**Mean nearest-neighbour distance and surface energy of films that contain barium**

The 15 films that contain barium in the following table were each treated with PET-OMat-S in UPET 0.3.1, and the table shows the calculated mean nearest-neighbour distance and surface energy.

```
crystal          crystal structure    film  mean nearest-neighbour distance (Å)  surface energy (J/m²)
BaWO4(110)                I4_1/amd   5.7 Å                                 1.96                   0.35
BaNiO3(11-20)               P6_3mc   8.4 Å                                 2.03                   0.90
BaHfCCl(11-20)                 R3m   7.1 Å                                 2.36                   0.55
BaCaF4(11-20)                 R-3m   8.3 Å                                 2.38                   0.32
BaNiS2(001)                 P4/nmm   8.8 Å                                 2.53                   0.23
BaHfS3(11-20)                 P3m1   8.9 Å                                 2.56                  −0.03
BaTiSe3(11-20)                P3m1   9.0 Å                                 2.60                  −0.15
BaZrS3(100)                   Pnma  14.2 Å                                 2.60                   0.44
BaGa2As2(010)               P2_1/c  10.1 Å                                 2.61                   0.68
BaCd2As2(10-11)              P-3m1   3.5 Å                                 2.82                   0.39
BaZn2(001)                    Imma   4.1 Å                                 2.85                   0.51
BaPt(11-20)              NiAs type  12.5 Å                                 2.96                   0.53
Ba2TiMnSb4(100)              I-4m2  11.1 Å                                 2.98                   0.61
Ba3Cd2Sb4(010)                C2/m   4.9 Å                                 3.04                   0.43
Ba2Ca5(100)                   C2/m  19.7 Å                                 3.90                   0.33
```

Of the crystals in the table, Ba2Ca5(100) has the largest mean nearest-neighbour distance (3.90 Å) and BaWO4(110) the smallest mean nearest-neighbour distance (1.96 Å). No clear trend links the surface energy to the mean nearest-neighbour distance in these results.